Computed energy above the bulk, mean nearest-neighbour distance and minimum direct gap of sheets that contain tin

The following energy above the bulk, mean nearest-neighbour distance and minimum direct gap of 10 sheets that contain tin were calculated with GPAW at the PBE+D3(BJ) level.

```
crystal             form  energy above the bulk (J/m²)  mean nearest-neighbour distance (Å)  minimum direct gap (eV)
GeSn3Se4S4      2 layers                          0.36                               2.5617                    0.425
CdSn5O6         2 layers                          0.65                               2.1789                    0.814
HfSn2Se5S   single layer                          0.35                               2.6627                    0.846
CdSnS2      single layer                          0.35                               2.5456                    0.899
Ti2Sn3S10   single layer                          0.37                               2.4697                    0.900
TiSn4S10        2 layers                          0.37                               2.5271                    0.978
SnPb3O4         2 layers                          0.49                               2.2045                    1.711
SnPbBr6         2 layers                          0.19                               2.6946                    1.728
SnO             5 layers                          0.59                               2.2362                    1.748
BaSnF4          2 layers                          0.27                               2.3445                    3.430
```

- Among these crystals, the largest mean nearest-neighbour distance belongs to SnPbBr6 and the smallest mean nearest-neighbour distance to CdSn5O6.
- Crystals with a higher energy above the bulk mostly have a smaller mean nearest-neighbour distance, though not without exception.
- Compare GeSn3Se4S4 with BaSnF4: the energy above the bulk is 0.36 J/m² against 0.27 J/m², while the mean nearest-neighbour distance is 2.5617 Å against 2.3445 Å, so the mean nearest-neighbour distance of GeSn3Se4S4 is larger despite its higher energy above the bulk.